## Table of density and Fermi velocity, crystals that contain sulfur

For 10 crystals that contain sulfur, density and Fermi velocity were computed. The method was PBEsol, and the program was GPAW 26.7.0. The table shows the results. No calculation is needed for the mean atomic mass. The formula gives it.

| crystal | density (g/cm³) | mean atomic mass (u) | mean Fermi velocity (×10⁵ m/s) |
|---|---|---|---|
| TiS2 (fluorite) | 3.60 | 37 | 2.56 |
| MgZnS2 (P4/mmm) | 3.85 | 38 | 2.65 |
| NaMoSO (R3m) | 5.18 | 42 | 4.49 |
| ZrS2 (fluorite) | 4.36 | 52 | 3.42 |
| Ni2SeS (P-6m2) | 6.88 | 57 | 3.84 |
| YS (zinc blende) | 3.64 | 60 | 5.49 |
| ZnSnSeS (P4/mmm) | 5.83 | 74 | 8.31 |
| CuPtS2 (P-3m1) | 8.65 | 81 | 5.32 |
| LuS (zinc blende) | 6.73 | 104 | 6.18 |
| AuBiS2 (P3m1) | 7.41 | 118 | 5.02 |

The Fermi velocity is highest for ZnSnSeS (8.31 ×10⁵ m/s) and lowest for TiS2 (2.56 ×10⁵ m/s). Sorted by Fermi velocity, the crystals show a mostly rising mean atomic mass. A crystal with a higher Fermi velocity usually has a higher mean atomic mass. ZnSnSeS and AuBiS2 break the trend. The Fermi velocity is higher for ZnSnSeS (8.31 ×10⁵ m/s) than for AuBiS2 (5.02 ×10⁵ m/s). The mean atomic mass is lower for ZnSnSeS (74 u) than for AuBiS2 (118 u).